# Crystals that contain niobium compared by formation energy and bulk modulus

This table collects 10 crystals that contain niobium together with their formation energy and bulk modulus. The values come from calculations with PET-OMat-S, run in UPET.

```
crystal      structure  formation energy (eV/atom)  bulk modulus (GPa)
Cs4NbBiCl12       R-3m                     -1.7669                4.62
HfNb2VN4          P2/m                     -1.1696              268.94
Ta2NbC3           Immm                     -0.6046              306.66
NbMnB            P-62m                     -0.5705              256.77
Ta2NbV2C5         Immm                     -0.5061              292.08
Nb2VSi6           C222                     -0.4988              171.07
Ta2Nb2WC5         Imm2                     -0.4137              315.27
Ta3NbSi4          Pmm2                     -0.2970              172.68
TaNb4C5          P-6m2                     -0.1564              267.01
Nb3V3Mn2           R3m                     -0.0479              193.31
```

In this table, the formation energy and the bulk modulus are not related in any clear way. The highest formation energy belongs to Nb3V3Mn2 (-0.0479 eV/atom), and the lowest to Cs4NbBiCl12 (-1.7669 eV/atom).

These results don't tell us which crystals can be made in practice. Some of the crystals here exist only on paper.